Results for point defects in crystals that contain lanthanum: maximum gap near the Fermi level and maximum atomic spin moment

We calculated the maximum gap near the Fermi level and maximum atomic spin moment of 14 point defects in crystals that contain lanthanum with PBEsol, using the unnamed code, and collect the values below.

| crystal | crystal structure | defect | max. gap near the Fermi level (eV) | max. spin moment of an atom (μB) |
|---|---|---|---|---|
| LaScFeBiO6 | R3 | O vacancy (4-fold site), cell of 29 atoms | 0.3 | 3.53 |
| La3FeO6 | R3 | P-doped, cell of 30 atoms | 0.5 | 3.61 |
| LaSc2RuO6 | R3 | N-doped, cell of 40 atoms | 0.8 | 0.82 |
| LiLa2FeO6 | R-3 | Zr-doped, cell of 40 atoms | 0.8 | 2.08 |
| LaCuO2 | R-3m | 12.5% Cd | 1.5 | 0.14 |
| RbLaS2 | R-3m | As-doped, cell of 28 atoms | 1.7 | 0.44 |
| LaN3O6 | R3m | Hf-doped, cell of 50 atoms | 2.0 | 0.04 |
| LaAlO3 | R-3c | 12.5% Ru | 2.1 | 0.61 |
| La2Si2O7 | P2_1/m | 12.5% Bi | 2.9 | 0.26 |
| LaYTa2O8 | C2 | Ta vacancy (site 1 of 2), cell of 23 atoms | 3.0 | 0.27 |
| LaYNb2O8 | C2 | Ti-doped, cell of 24 atoms | 3.5 | 0.13 |
| La3YO6 | P3m1 | La vacancy (site 1 of 3), cell of 39 atoms | 3.6 | 0.24 |
| LaNbO4 | I4_1/a | 12.5% Hf | 4.0 | 0.10 |
| La2MgGeO6 | R-3 | In-doped, cell of 40 atoms | 4.4 | 0.06 |

The maximum gap near the Fermi level spans from 0.3 eV for the O vacancy in LaScFeBiO6 to 4.4 eV for In-doped La2MgGeO6. The maximum gap near the Fermi level and the maximum atomic spin moment tend to move in opposite directions. Where the maximum gap near the Fermi level is larger, the maximum atomic spin moment is mostly smaller. The La vacancy in La3YO6 and Hf-doped LaN3O6 go against this tendency. The La vacancy in La3YO6 has the larger maximum gap near the Fermi level (3.6 eV against 2.0 eV), yet its maximum atomic spin moment, 0.24 μB, is larger than that of Hf-doped LaN3O6, 0.04 μB.